# Computed distance to the site's neighbours and density of states near the Fermi level for point defects in crystals that contain oxygen

The following table gives calculated distance to the site's neighbours and density of states near the Fermi level for 7 point defects in crystals that contain oxygen. The calculations used LDA and were carried out in Quantum ESPRESSO.

```
crystal    crystal structure                                         defect  mean distance to neighbours (Å)  DOS within 0.4 eV of the Fermi level (states/eV per atom)
CuO                 P4_2/mmc                                          25% N                           1.8666                                                      0.447
BaSrNb2O6             P4/mmm                                        16.7% F                           2.0353                                                      0.344
VO2                 P4_2/mnm                      N-doped, cell of 24 atoms                           1.8358                                                      0.687
ZnCuO2                 P-4m2  25% Ga, +1% biaxial strain in the (001) plane                           1.8566                                                      0.517
Nb2CO                  P-62m                                       16.7% Hf                           2.1978                                                      0.135
SrNbO3                P4/mbm                      F-doped, cell of 30 atoms                           2.1321                                                      0.257
CdO                rock salt                     Sb-doped, cell of 32 atoms                           2.3119                                                      0.056
```

The density of states near the Fermi level spans a range from 0.056 states/eV per atom for Sb-doped CdO up to 0.687 states/eV per atom for N-doped VO2. Density of states near the Fermi level and distance to the site's neighbours put these crystals in exactly opposite orders.